### A computational survey of work function and density of states near the Fermi level in films with (010) faces that contain phosphorus

This table collects PBEsol results for the work function and density of states near the Fermi level of 7 films with (010) faces that contain phosphorus. I performed the calculations with GPAW. Before these calculations, I relaxed the crystal structures with a different method, PBE.

```
crystal         crystal structure                    film  work function (eV)  DOS within 0.2 eV of the Fermi level (states/eV per atom)
TaNbAsP(010)                 Imm2                   5.1 Å               4.519                                                      0.980
Nb2AsP(010)                  Imm2                   5.1 Å               4.468                                                      0.973
Ba4Al2SbP(010)                  –  10 Å, P at the surface               2.679                                                      0.863
Ta2AsP(010)                  Imm2                   5.1 Å               4.582                                                      0.815
HfMoP2(010)                  Imm2                   6.8 Å               4.658                                                      0.672
WP2(010)                   Cmc2_1                  16.8 Å               4.941                                                      0.324
MoP2(010)                  Cmc2_1                  22.5 Å               4.899                                                      0.222
```

TaNbAsP(010) shows the highest density of states near the Fermi level in the table, 0.980 states/eV per atom, while MoP2(010) shows the lowest, 0.222 states/eV per atom. A larger work function mostly goes along with a lower density of states near the Fermi level in this set.

An exception is found for TaNbAsP(010) and Ba4Al2SbP(010): the work function of TaNbAsP(010) is larger (4.519 eV against 2.679 eV), yet its density of states near the Fermi level is higher (0.980 states/eV per atom against 0.863 states/eV per atom). Among the crystals, 3 contain arsenic. Their mean density of states near the Fermi level is 0.923 states/eV per atom, compared with 0.520 states/eV per atom for the others.